Data brief: mean nearest-neighbour distance, elastic constant C12 and elastic constant C13 of crystals that contain germanium

For each of 8 crystals that contain germanium, the table gives the mean nearest-neighbour distance, elastic constant C12 and elastic constant C13 as calculated with PET-MAD-S 1.6 in UPET 0.3.1.

```
crystal    structure  mean nearest-neighbour distance (Å)  C12 (GPa)  C13 (GPa)
ZnCu2GeS4      I-42m                                 2.28      64.80      62.50
HfSiGe2          R3m                                 2.46      39.22      56.76
Pd6Si2Ge         P-6                                 2.49     147.19     149.96
Ge4Sn          I-4m2                                 2.53      26.71      38.81
MoSiGe          I4mm                                 2.60      99.28      70.54
Ge5Pb3           R3m                                 2.63      24.14      29.26
MgGeSe2         P3m1                                 2.64      56.71      18.22
BaHfGeCl         R3m                                 2.86      45.58      34.02
```

On the whole, the elastic constant C13 rises with the elastic constant C12. Compare MgGeSe2 with Ge4Sn: the elastic constant C12 is 56.71 GPa against 26.71 GPa, so higher for MgGeSe2, while the elastic constant C13 of MgGeSe2 is lower, 18.22 GPa against 38.81 GPa. Values of elastic constant C12 range from 24.14 GPa for Ge5Pb3 to 147.19 GPa for Pd6Si2Ge.